Crystals of space group Amm2 that contain silicon, electron–phonon coupling constant, phonon-limited resistivity at 300 K and Young's modulus

This table holds the calculated electron–phonon coupling constant, phonon-limited resistivity at 300 K and Young's modulus of 14 crystals of space group Amm2 that contain silicon. The calculations were done in the unnamed plane-wave code at the PBEsol level.

| crystal | electron–phonon coupling λ | resistivity from phonons at 300 K (μΩ cm) | Young's modulus (GPa) |
|---|---|---|---|
| Mo2Si3Ge | 0.10 | 17.24 | 419.3 |
| WMoSi2Ge2 | 0.11 | 18.35 | 402.2 |
| W2Si3Ge | 0.11 | 14.67 | 439.5 |
| VWSi2Ge2 | 0.19 | 15.64 | 358.2 |
| Ti3Ta3Si4 | 0.22 | 25.17 | 300.4 |
| TaWSi2Ge2 | 0.23 | 13.67 | 371.8 |
| V2Si3Ge | 0.23 | 11.45 | 318.1 |
| Ta2Si3Ge | 0.28 | 10.02 | 342.9 |
| Ti3Nb3Si4 | 0.28 | 27.23 | 283.6 |
| La2SiGe | 0.41 | 48.25 | 100.9 |
| TiNbSi4 | 0.45 | 30.28 | 250.6 |
| La2InSi | 0.53 | 95.36 | 71.8 |
| La2AlSi | 0.58 | 76.11 | 59.2 |
| Ti3W3Si4 | 0.69 | 63.90 | 315.5 |

The highest Young's modulus in the table belongs to W2Si3Ge, with 439.5 GPa, and the lowest to La2AlSi, with 59.2 GPa. The electron–phonon coupling constant and the Young's modulus tend to move in opposite directions: where the electron–phonon coupling constant is larger, the Young's modulus is usually lower.

Ti3W3Si4 and La2SiGe go against this tendency. With an electron–phonon coupling constant of 0.69, Ti3W3Si4 is above La2SiGe (0.41), while the Young's modulus of Ti3W3Si4, 315.5 GPa, is higher than that of La2SiGe, 100.9 GPa. Splitting the table helps here: the 3 crystals that contain lanthanum have an average Young's modulus of 77.3 GPa, the other crystals one of 345.6 GPa.